## Crystals that contain niobium: formation energy and volume per atom

Listed here are formation energy and volume per atom for 10 crystals that contain niobium. They were obtained from calculations with VASP at the PBEsol level.

```
crystal     structure  formation energy (eV/atom)  volume per atom (Å³)
RbNbNCl         P-6m2                      -0.531                 17.24
NbAu7           Im-3m                       0.170                 17.10
TiNbSi4        I4/mmm                      -0.183                 16.21
Nb4SbAsN2          Pc                      -0.664                 15.25
HfTiNb2Si8       Amm2                      -0.571                 14.78
TiNb2VSi4        Pmm2                      -0.438                 14.66
NbReSi2Ge2         Cm                      -0.341                 14.35
Nb4AlSiN2       P-6m2                      -0.843                 13.47
ZrNbO4         Pmn2_1                      -3.021                 12.25
Ti2NbCN2         Immm                      -1.453                  9.91
```

At the upper end of the formation energy range is NbAu7 with 0.170 eV/atom. At the lower end is ZrNbO4 with -3.021 eV/atom. A higher formation energy mostly goes with a larger volume per atom in this set. The tendency does not hold for NbReSi2Ge2 compared with Nb4SbAsN2. With a higher formation energy (-0.341 eV/atom, against -0.664 eV/atom for Nb4SbAsN2), NbReSi2Ge2 has a smaller volume per atom, 14.35 Å³ against 15.25 Å³.